For 8 crystals of two elements, the maximum zone-centre phonon frequency without LO shift and mean nearest-neighbour distance were calculated with PBE+U using VASP 6.6.1, and the values are given below. The mean atomic mass is included for reference and follows from the formula rather than from the calculations.

| crystal | structure | max. phonon at Γ, no LO shift (cm⁻¹) | mean atomic mass (u) | mean nearest-neighbour distance (Å) |
|---|---|---|---|---|
| MgF2 | rutile | 493 | 21 | 2.010 |
| ZnF2 | rutile | 493 | 34 | 2.032 |
| CdF2 | rutile | 431 | 50 | 2.261 |
| CaF2 | rutile | 415 | 26 | 2.272 |
| LuS | rock salt | 275 | 104 | 2.689 |
| GdS | rock salt | 259 | 95 | 2.804 |
| LaS | rock salt | 252 | 85 | 2.939 |
| ZrS | rock salt | 237 | 62 | 2.614 |

The 4 crystals that contain sulfur have a mean maximum zone-centre phonon frequency without LO shift of 256 cm⁻¹. For the others, the mean is 458 cm⁻¹. Where the mean nearest-neighbour distance is larger, the maximum zone-centre phonon frequency without LO shift is mostly lower. An exception is found in GdS and ZrS: the mean nearest-neighbour distance of GdS is larger (2.804 Å against 2.614 Å), yet its maximum zone-centre phonon frequency without LO shift is higher (259 cm⁻¹ against 237 cm⁻¹).